# Formation energy and bulk modulus of crystals of space group P3m1: Calculated Values

For 10 crystals of space group P3m1, the formation energy and bulk modulus were calculated with PBE using VASP, and the table gives the results.

| crystal | formation energy (eV/atom) | bulk modulus (GPa) |
|---|---|---|
| LiCuCl2 | -1.1376 | 34.02 |
| Zn2BeHgS4 | -0.6058 | 66.00 |
| Cd2HgSe3 | -0.4808 | 44.30 |
| Cd5HgTe4Se2 | -0.4430 | 37.37 |
| MgHg3Te2S2 | -0.3986 | 40.50 |
| AlRh | -0.3770 | 143.81 |
| AlInB2N4 | -0.3295 | 207.26 |
| Al2SbP | -0.3045 | 61.03 |
| Si4SnC5 | 0.0520 | 187.71 |
| Si3Sn | 0.1547 | 67.97 |

At 0.1547 eV/atom, the formation energy of Si3Sn is the highest in the set, and at -1.1376 eV/atom, that of LiCuCl2 is the lowest. In most pairs, the crystal with the higher formation energy also has the higher bulk modulus. The tendency fails for MgHg3Te2S2 and Zn2BeHgS4. Although MgHg3Te2S2 has the higher formation energy, -0.3986 eV/atom against -0.6058 eV/atom, its bulk modulus of 40.50 GPa is lower than the 66.00 GPa of Zn2BeHgS4.

Calculations of this kind do not show whether all of these crystals can be made. Some exist only on paper.